## Table of Young's modulus, density and elastic constant C44 for crystals that contain beryllium

The Young's modulus, density and elastic constant C44 of 6 crystals that contain beryllium were calculated with SevenNet-l3i5+D3(BJ), using SevenNet 0.13.0, and are given in the table.

```
crystal        structure  Young's modulus (GPa)  density (g/cm³)  C44 (GPa)
BeSe         zinc blende                  107.0            4.358       55.3
YBe2N2Cl           P-6m2                  139.8            4.067       36.7
Be2InN2Cl          P-6m2                  199.1            4.997       34.3
ScBe2N2Cl          P-6m2                  204.4            3.458       47.5
Be3Cd3Se5S          P3m1                   36.0            5.033        5.4
BeCd3Te2Se2         P3m1                   35.5            5.545       11.0
```

The highest density belongs to BeCd3Te2Se2 (5.545 g/cm³), the lowest density to ScBe2N2Cl (3.458 g/cm³). Crystals with a higher Young's modulus mostly have a lower density, with some exceptions.

One exception: the Young's modulus of Be2InN2Cl is higher than that of BeSe, 199.1 GPa against 107.0 GPa, yet its density, 4.997 g/cm³, is higher than 4.358 g/cm³. For the 3 crystals that contain selenium, mean density is 4.979 g/cm³. For all others it is 4.174 g/cm³.